# Bulk modulus and shear modulus of crystals that contain carbon: calculated values

I ran PET-MAD-S 1.6 calculations in UPET for 18 crystals that contain carbon, and the table gives their bulk modulus and shear modulus. The mean atomic mass column is derived from the formulas, not from the calculations.

| crystal | structure | mean atomic mass (u) | bulk modulus (GPa) | shear modulus (GPa) |
|---|---|---|---|---|
| K2Sn2CS | P3m1 | 59.9 | 33 | 18.35 |
| Ca4Si6BC | R3 | 29.3 | 77 | 35.82 |
| GeSn4C | Cm | 93.2 | 59 | 27.88 |
| Si2C | Cm | 22.7 | 145 | 98.30 |
| HfTa4C5 | C2/m | 96.2 | 248 | 144.08 |
| HfSiC2 | Pm | 57.6 | 175 | 92.72 |
| Hf3Ta2NbC6 | C2/m | 88.5 | 242 | 161.95 |
| Pb4CI4 | I4/mmm | 149.8 | 34 | 9.05 |
| Zr2NbMo2C5 | I4/mmm | 52.7 | 253 | 132.97 |
| WSi3C4 | P3m1 | 39.5 | 224 | 135.42 |
| TaNbCN | P321 | 75.0 | 278 | 156.70 |
| Si2GeSn2C3 | Cm | 50.3 | 101 | 47.39 |
| TaNbVC3 | P-3m1 | 60.1 | 243 | 156.33 |
| Ti3Nb3Al2C4 | P3m1 | 43.7 | 180 | 134.01 |
| Ti4AlBiC2 | P-6m2 | 56.4 | 126 | 76.52 |
| Ti4SiC3 | P6_3/mmc | 31.9 | 191 | 134.89 |
| WMoC | R3m | 97.3 | 298 | 106.20 |
| SiPbC2 | P6_3mc | 64.8 | 134 | 89.29 |

- The shear modulus is highest for Hf3Ta2NbC6 (161.95 GPa) and lowest for Pb4CI4 (9.05 GPa).
- Where the bulk modulus is higher, the shear modulus is mostly higher too.
- Against this trend, WMoC has a shear modulus of 106.20 GPa, which is lower than the 161.95 GPa of Hf3Ta2NbC6, although its bulk modulus of 298 GPa is higher than the 242 GPa of Hf3Ta2NbC6.
- Averaged over the 3 crystals that contain tin, the shear modulus is 31.21 GPa. For the rest it is 110.95 GPa.

The calculations here do not establish that each crystal can be made. A few of them exist only on paper.